Calculated volume per atom and formation energy for crystals of space group Pm that contain iodine

The values in the following table are the volume per atom and formation energy of 8 crystals of space group Pm that contain iodine. I obtained them from r2SCAN+D3(BJ) calculations carried out in VASP 6.6.1.

```
crystal,volume per atom (Å³),formation energy (eV/atom)
W4As4IBr3,21.959,0.028
ReWMo2P4I4,22.360,-0.019
WAsI,23.552,0.154
Ti2P3I3,26.043,-0.591
Zr2P3I3,26.771,-0.716
Be4IBr6Cl,27.125,-1.298
Bi4S4ICl3,27.222,-0.783
Bi4S4I3Cl,29.900,-0.688
```

The volume per atom ranges from 21.959 Å³ for W4As4IBr3 to 29.900 Å³ for Bi4S4I3Cl. I see a general tendency for the volume per atom to be smaller in crystals whose formation energy is higher. The volume per atom of Bi4S4I3Cl is larger than that of Be4IBr6Cl (29.900 Å³ against 27.125 Å³), even though Bi4S4I3Cl has the higher formation energy (-0.688 eV/atom against -1.298 eV/atom). Averaged over the 3 crystals that contain tungsten, the volume per atom comes to 22.624 Å³, against 27.412 Å³ for the rest. Not all of these crystals need be possible to make, and calculations of this kind cannot settle the question. Some exist only on paper.